For 7 films that contain cobalt I computed the density of states near the Fermi level, net spin moment per atom and mean nearest-neighbour distance using PBEsol as implemented in the unnamed plane-wave code. The values are collected below.

| crystal | crystal structure | film | DOS within 0.2 eV of the Fermi level (states/eV per atom) | net moment per atom (μB) | mean nearest-neighbour distance (Å) |
|---|---|---|---|---|---|
| TaAlCo2(110) | Heusler | 6.2 Å | 0.81 | 0.00 | 2.4685 |
| TiCo3(111) | Cu3Au type | 10.2 Å | 1.18 | 0.72 | 2.4665 |
| CoCu4(100) | – | 7 Å, Cu at the surface | 0.88 | 0.31 | 2.4562 |
| CoRu3Mo3(11-20) | R3m | 4.0 Å | 1.25 | 0.17 | 2.4332 |
| Co2CuAg(010) | Cm | 6.5 Å | 1.01 | 0.88 | 2.3954 |
| Co3Ni2Ru(11-20) | P3m1 | 6.3 Å | 1.36 | 1.12 | 2.3771 |
| FeCo2(11-20) | P-6m2 | 7.3 Å | 0.92 | 2.06 | 2.3606 |

I see the net spin moment per atom and the mean nearest-neighbour distance moving in opposite directions in most cases: a crystal with a larger net spin moment per atom usually has a smaller mean nearest-neighbour distance. TiCo3(111) does not fit this: its net spin moment per atom is larger than that of CoRu3Mo3(11-20) (0.72 μB against 0.17 μB), yet its mean nearest-neighbour distance is larger (2.4665 Å against 2.4332 Å).